## Worked example with films that contain silicon: band gap, electron affinity and ionisation energy

The table below lists the band gap, electron affinity and ionisation energy of 6 films that contain silicon, all calculated with PBEsol in VASP 6.6.1. The structures used here were relaxed beforehand with a different method, LDA.

```
crystal          crystal structure             film  band gap (eV)  electron affinity (eV)  ionisation energy (eV)
SiO2(001)                 P4_12_12            8.6 Å           3.67                   4.279                    7.94
SiGeO4(100)                 Pmn2_1            4.1 Å           0.53                   6.677                    7.20
ZrSi3O8(100)                  Cmmm            8.9 Å           1.98                   4.765                    6.74
MgSiO3(11-20)                  R-3            9.4 Å           3.80                   2.921                    6.72
Si3Ge(100)                    C2/m  6.3 Å, H-capped           1.26                   3.538                    4.80
Si2Ge3Sn(11-20)               P3m1  8.0 Å, H-capped           1.09                   3.396                    4.49
```

Next, compare electron affinity and ionisation energy. In this table, a larger electron affinity usually goes along with a higher ionisation energy. Looking closely, SiGeO4(100) and SiO2(001) do not fit the pattern. The electron affinity is 6.677 eV for SiGeO4(100) and 4.279 eV for SiO2(001), while the ionisation energy is 7.20 eV for SiGeO4(100) and 7.94 eV for SiO2(001), so the ionisation energy of SiGeO4(100) is lower. Among these crystals, SiO2(001) has the highest ionisation energy (7.94 eV). The lowest value, 4.49 eV, is found for Si2Ge3Sn(11-20).